Calculated volumes per atom of crystals of space group C2/m

The table lists volumes per atom for 16 crystals of space group C2/m, calculated with PBEsol in VASP 6.6.1. The column of mean atomic mass follows directly from each formula.

```
crystal     volume per atom (Å³)  mean atomic mass (u)
Si6GeSnO16                   8.6                    26
NiCuO2                      10.1                    39
Ta2Nb3VC6                   10.7                    64
Ti6C5                       10.8                    32
Ni4Pt                       11.5                    86
Gd2AlGaO6                   11.6                    51
Co3Ni2Si10                  12.6                    38
La2V2O9                     13.1                    40
RhRu                        13.4                   102
ScTaO4                      13.6                    48
Y2Ta2O9                     13.7                    53
CuAg                        14.0                    86
TiTaSi4                     14.3                    57
LiCuAgTe2                   25.4                    87
Sn6Te2Se3S                  27.5                   103
SrCaCd4Sb4                  28.8                   106
```

The largest volume per atom belongs to SrCaCd4Sb4 (28.8 Å³), the smallest to Si6GeSnO16 (8.6 Å³). Crystals with a higher mean atomic mass mostly have a larger volume per atom as well. Compare Ta2Nb3VC6 with La2V2O9. With 64 u, Ta2Nb3VC6 has the higher mean atomic mass (against 40 u), yet its volume per atom of 10.7 Å³ is smaller than the 13.1 Å³ of La2V2O9. RhRu and Sn6Te2Se3S have nearly the same mean atomic mass (102 u and 103 u) but clearly different volumes per atom (13.4 Å³ and 27.5 Å³).